Crystals that contain oxygen: calculated formation energy and mean nearest-neighbour distance

For this exercise we took 11 crystals that contain oxygen and calculated their formation energy and mean nearest-neighbour distance with SevenNet-l3i5, using SevenNet. The results are in the table.

```
crystal,structure,formation energy (eV/atom),mean nearest-neighbour distance (Å)
AuPbOF,P4/nmm,-0.836,2.558
Y3BiSe2O4,Amm2,-2.518,2.451
Zn2CuO3,I4/mmm,-0.993,2.144
BaNb2Al2Pb3O12,I4mm,-2.272,2.122
Ca2In2O5,Pmm2,-2.086,2.103
LaCuO3,cubic perovskite,-1.980,2.097
LaScTaNbO8,Cm,-3.052,1.990
AlGaO3,R-3c,-2.328,1.859
Ti4GeSnO12,C222,-2.495,1.804
GeO2,Ima2,-1.596,1.756
Al3SbAs2O12,C2,-1.945,1.738
```

The highest formation energy in the table belonged to AuPbOF, with −0.836 eV/atom, and the lowest to LaScTaNbO8, with −3.052 eV/atom. In this set of crystals, the mean nearest-neighbour distance told us little about the formation energy. We saw no clear pattern between them. With a mean nearest-neighbour distance of 2.144 Å, Zn2CuO3 was almost level with BaNb2Al2Pb3O12 at 2.122 Å. The formation energy, however, was −0.993 eV/atom for Zn2CuO3 and −2.272 eV/atom for BaNb2Al2Pb3O12.